Calculated here with PBE in ABINIT 10.8.3: density and effective hole mass of 13 crystals that contain oxygen, one row per crystal.

| crystal | structure | density (g/cm³) | hole mass (mₑ) |
|---|---|---|---|
| Na3ClO | Pm-3m | 2.14 | 1.75 |
| Li4GeS3O | Cmc2_1 | 2.37 | 0.86 |
| Mg2Te3C2O3 | C2 | 3.43 | 0.34 |
| MgO | rock salt | 3.48 | 0.86 |
| CsAlSO | Imma | 3.51 | 0.89 |
| SnC2O6 | C222 | 3.59 | 2.46 |
| CaCdC2O6 | R-3 | 3.68 | 2.16 |
| CsLi6BiO6 | R-3m | 4.91 | 1.75 |
| NaZr2BiO6 | C2/m | 4.91 | 1.83 |
| ZrGeO4 | Cmmm | 5.52 | 1.80 |
| SnO2 | I4_1/amd | 5.90 | 3.72 |
| Zn2GeSnO6 | R3 | 6.28 | 2.47 |
| AlBi3O6 | R3 | 8.51 | 1.79 |

SnO2 has the largest effective hole mass of the set, 3.72 mₑ, while the smallest effective hole mass is that of Mg2Te3C2O3, 0.34 mₑ. On the whole, density and effective hole mass rise together. Where the density is higher, the effective hole mass is mostly larger too. Compared with SnC2O6, AlBi3O6 has a higher density, 8.51 g/cm³ against 3.59 g/cm³, and nevertheless a smaller effective hole mass, 1.79 mₑ against 2.46 mₑ. Mean effective hole mass: 2.88 mₑ for the 3 crystals that contain tin, 1.40 mₑ for all others.

Some of these crystals exist only on paper, and the calculations here do not show which of them can be made.